Computed with TPSS (VASP): formation energy, minimum direct gap and mean nearest-neighbour distance for 15 crystals that contain magnesium.

```
crystal,formation energy (eV/atom),minimum direct gap (eV),mean nearest-neighbour distance (Å)
MgHfO3 (R3c),-3.2678,5.3,2.0408
MgSiSb2 (Pna2_1),-0.0381,1.1,2.6477
MgTiO3 (R3c),-3.0117,3.6,1.9107
Na2Mg2SbP (P4mm),-0.5961,1.0,2.8348
MgSiO3 (R3c),-2.7363,5.6,1.8155
Sr2MgTeO6 (Fm-3m),-2.3851,2.5,2.1197
Mg4Ta2O9 (P-3c1),-2.8855,4.3,1.9771
Mg3Te2Se (Imm2),-1.0548,2.4,2.6708
Rb2Mg2SbP (P4mm),-0.6239,1.3,3.0497
MgHgTeSe (R3m),-0.6434,0.4,2.7159
Mg2SeS (P3m1),-1.4183,3.0,2.4948
Mg2HfTiO6 (Fm-3m),-2.6137,1.2,2.1061
Cs2Mg2SbP (P4mm),-0.6316,1.2,3.0863
MgPb2TeO6 (Fm-3m),-1.5461,2.7,2.1235
K2Mg2SbP (P4mm),-0.6440,1.3,3.0114
```

At -0.0381 eV/atom, the formation energy of MgSiSb2 is the highest here. The formation energy of MgHfO3, -3.2678 eV/atom, is the lowest. A larger mean nearest-neighbour distance usually goes with a higher formation energy. K2Mg2SbP breaks the pattern relative to MgSiSb2, with a larger mean nearest-neighbour distance (3.0114 Å vs 2.6477 Å) but a lower formation energy (-0.6440 eV/atom vs -0.0381 eV/atom). Averaged over the 7 crystals that contain oxygen, the formation energy is -2.6352 eV/atom, against -0.7063 eV/atom for the rest. Some of these crystals exist only on paper, and calculations of this kind can't show which of them can be made.